For 13 crystals that contain selenium, transverse speed of sound, density and shear modulus were computed with MACE at the MACE-MPA-0 level and are collected below.

| crystal | structure | transverse speed of sound (km/s) | density (g/cm³) | shear modulus (GPa) |
|---|---|---|---|---|
| Hg3SeS2 | Cm | 1.4 | 7.25 | 13.4 |
| AgSnTeSe | R3m | 1.5 | 6.89 | 16.4 |
| HfZnCu2Se4 | I-42m | 1.6 | 6.02 | 14.8 |
| Cd2SeS | P-4m2 | 1.6 | 4.94 | 13.4 |
| Mg4Ta2Se9 | P-3c1 | 1.7 | 5.46 | 15.4 |
| Sn2Pb2Te3Se | Pmmm | 1.7 | 7.03 | 20.5 |
| CsErSe4 | P4/nbm | 1.7 | 5.75 | 17.5 |
| Na5InSe2S2 | P2_1 | 1.8 | 2.91 | 9.3 |
| MgZn5Se6 | P3m1 | 2.3 | 4.69 | 24.0 |
| Sc2AlGaSe6 | R3 | 2.4 | 4.64 | 26.6 |
| Mg6TeSe3S2 | Pm | 2.4 | 2.94 | 17.0 |
| LiGaSeS | P3m1 | 2.4 | 4.30 | 25.6 |
| MgZn2Se3 | P-3m1 | 2.5 | 5.49 | 35.4 |

Across the set, density spans 2.91 g/cm³ (Na5InSe2S2) to 7.25 g/cm³ (Hg3SeS2). A higher transverse speed of sound mostly goes with a lower density, though not in every case.

An exception is MgZn2Se3, whose transverse speed of sound of 2.5 km/s exceeds that of Na5InSe2S2 (1.8 km/s), yet whose density (5.49 g/cm³) is higher than that of Na5InSe2S2 (2.91 g/cm³). On average, density is 4.47 g/cm³ for the 5 crystals that contain sulfur and 5.75 g/cm³ for the rest.

Calculations of this kind do not show whether all of these crystals can be made, and some exist only on paper.